Collected here are the mean nearest-neighbour distance and work function of 19 films that contain silicon. None of the values is taken from experiment, since each was obtained in a PBE calculation with Quantum ESPRESSO.

```
crystal          crystal structure                     film  mean nearest-neighbour distance (Å)  work function (eV)
NiPtSi2(100)                Pmn2_1                    3.5 Å                               2.2476               4.573
Co2NiSi6(101)               I4/mmm                    7.4 Å                               2.3047               4.911
PdPtSi2(010)                Pmc2_1                    6.1 Å                               2.3889               4.875
PdSi(010)                     Pnma                    6.9 Å                               2.3990               4.598
Fe3Si(110)                   Fm-3m                    4.0 Å                               2.4027               4.674
Pd2SiGe(100)                Pmn2_1                    5.2 Å                               2.4384               4.524
HfPdSi(001)                   Pnma                    3.8 Å                               2.4908               3.575
VW3Si8(010)                   Immm                    3.9 Å                               2.5006               4.461
LaIr2Si2(100)               I4/mmm                    8.3 Å                               2.5121               4.037
Hf2PdSi3(001)                    –   8 Å, Pd at the surface                               2.5155               4.763
NbReSi4(100)                  C2/m                    4.0 Å                               2.5559               4.511
ZrVSi(100)                  P4/nmm                    5.5 Å                               2.5762               3.921
SrZnPdSi2(100)               I-4m2                    8.5 Å                               2.5953               3.790
W3Si4As2(001)                    –  12 Å, As at the surface                               2.6338               4.939
TiSi(100)                     Cmmm                    7.3 Å                               2.6345               3.890
TiSiGe(010)                   Imm2                    5.2 Å                               2.6524               4.209
CaSi(001)                     Cmcm                    7.8 Å                               2.7461               3.429
CaLaSi2(001)                     –   8 Å, La at the surface                               2.7565               2.577
Ca4AgAuSi2(010)                  –   8 Å, Au at the surface                               2.7937               2.897
```

As a rule, though not without exceptions, the crystals with a larger work function are those with a smaller mean nearest-neighbour distance. An exception to the trend appears when W3Si4As2(001) is compared with Pd2SiGe(100). The work function of W3Si4As2(001), 4.939 eV, is larger than that of Pd2SiGe(100), 4.524 eV, and still its mean nearest-neighbour distance is larger, 2.6338 Å against 2.4384 Å. In the results for TiSiGe(010) and HfPdSi(001), the expected ordering is broken once more, as the mean nearest-neighbour distance of TiSiGe(010), 2.6524 Å, is larger than the 2.4908 Å of HfPdSi(001), even though TiSiGe(010) has the larger work function, with 4.209 eV compared with 3.575 eV.